Here are the calculated maximum atomic spin moment and maximum gap near the Fermi level of 11 hydrogen-doped crystals that contain oxygen. Method: r2SCAN, run in the unnamed plane-wave code.

```
crystal,crystal structure,defect,max. spin moment of an atom (μB),max. gap near the Fermi level (eV)
Li2O,antifluorite,"H-doped, cell of 48 atoms",0.03,5.507
ThO2,fluorite,"H-doped, cell of 24 atoms",0.05,4.522
Ca2SiO4,I4/mmm,"H-doped, cell of 35 atoms",0.11,4.346
CaSiO3,cubic perovskite,"H-doped, cell of 40 atoms",0.12,3.533
Y2Si2O7,P2_1/m,"H-doped, cell of 44 atoms",0.09,3.497
SiO2,P4_12_12,"H-doped, cell of 48 atoms",0.14,3.169
Nb2O5,C2/c,"H-doped, cell of 28 atoms",0.30,2.678
SrSiO3,cubic perovskite,"H-doped, cell of 40 atoms",0.16,2.475
GeO2,P4_12_12,"H-doped, cell of 24 atoms",0.14,1.963
CaSeO4,I4_1/a,"H-doped, cell of 24 atoms",0.43,1.636
GeNi2O4,spinel,"H-doped, cell of 28 atoms",1.68,1.089
```

Where the maximum gap near the Fermi level is larger, the maximum atomic spin moment is usually smaller. Compare H-doped Nb2O5 and H-doped GeO2. H-doped Nb2O5 has a larger maximum gap near the Fermi level (2.678 eV, against 1.963 eV for H-doped GeO2), but a larger maximum atomic spin moment (0.30 μB, against 0.14 μB).